## A computational survey of longitudinal speed of sound, lattice parameter a and shear modulus in crystals of space group Pm-3m that contain nitrogen

I calculated the longitudinal speed of sound, lattice parameter a and shear modulus of 10 crystals of space group Pm-3m that contain nitrogen with PET-OMAD-S in UPET 0.3.1 and list the results in the table below. The mean atomic mass is taken from the formula of each crystal and does not come from the computations.

```
crystal	mean atomic mass (u)	longitudinal speed of sound (km/s)	a (Å)	shear modulus (GPa)
GaCu3N	54.87	4.66	3.918	26.9
La4PN3	78.58	5.71	5.498	47.8
Sc4S3N	36.25	7.51	4.990	76.6
AlIn3N4	53.43	6.71	4.539	113.7
Sc3InN4	38.21	8.31	4.518	136.8
Sc3GaN4	32.58	8.91	4.420	152.1
ScZr3N4	46.83	8.14	4.527	155.2
Lu3TiN4	78.60	6.10	4.553	165.0
Sc3AlN4	27.23	10.10	4.387	167.2
Ti3AlN4	28.33	10.09	4.185	179.6
```

At the upper end of the longitudinal speed of sound values lies Sc3AlN4 with 10.10 km/s. At the lower end lies GaCu3N with 4.66 km/s. Crystals with a higher longitudinal speed of sound tend to have a lower mean atomic mass.

An exception: Lu3TiN4 has a higher longitudinal speed of sound than GaCu3N (6.10 km/s against 4.66 km/s), yet its mean atomic mass of 78.60 u is higher than the 54.87 u of GaCu3N. The series Sc3AlN4 10.10 km/s, Sc3GaN4 8.91 km/s, Sc3InN4 8.31 km/s shows a steady decline in longitudinal speed of sound from one member to the next.